**Calculated mean nearest-neighbour distance and formation energy of crystals of space group P-3m1 that contain nitrogen**

Calculated values (SevenNet-0, SevenNet) of the mean nearest-neighbour distance and formation energy are tabulated for 9 crystals of space group P-3m1 that contain nitrogen.

```
crystal	mean nearest-neighbour distance (Å)	formation energy (eV/atom)
Hf2CN	2.2881	-1.35
Sc2InN3	2.2639	-1.22
Hf2TiCN2	2.2297	-1.54
Hf2NbN3	2.2225	-1.54
TaWN2	2.2079	-0.58
Sc2GaN3	2.2041	-1.32
HfTa2N3	2.1957	-1.22
Sc2AlN3	2.1721	-1.67
Sc2BN3	2.0296	-0.82
```

- Sorting by the formation energy gives no clear ordering of the mean nearest-neighbour distance.
- Sc2BN3 2.0296 Å, Sc2AlN3 2.1721 Å, Sc2GaN3 2.2041 Å, Sc2InN3 2.2639 Å: one element moves down its group of the periodic table, and the mean nearest-neighbour distance increases each time.
- The largest mean nearest-neighbour distance in the table is found for Hf2CN (2.2881 Å), the smallest for Sc2BN3 (2.0296 Å).